The table lists the density of states near the Fermi level and formation energy of 12 crystals of three elements, calculated with PBE in VASP.

```
crystal,structure,DOS within 0.2 eV of the Fermi level (states/eV per atom),formation energy (eV/atom)
Si3Ge2Sn5,R3m,0.104,0.1192
TaVN2,Amm2,0.106,-1.1322
Ag6SnBi,Pmm2,0.262,0.0118
Mg2ZnAg,Heusler,0.285,-0.1610
ZrWSe8,P422,0.295,-0.4910
YTiO3,R-3c,0.372,-3.1604
In4Sb3N,P-43m,0.389,0.1223
InCuSe2,C2/m,0.432,-0.2696
ZnPtAs2,R3m,0.533,-0.0459
In3Ni4Ag3,P2/m,0.598,0.0519
MnFe2Co,P4mm,0.738,0.0088
LaY4Mg5,P4/mmm,1.239,-0.1047
```

The highest formation energy in the table belongs to In4Sb3N (0.1223 eV/atom), the lowest to YTiO3 (-3.1604 eV/atom). Sorting by formation energy gives no clear order in density of states near the Fermi level.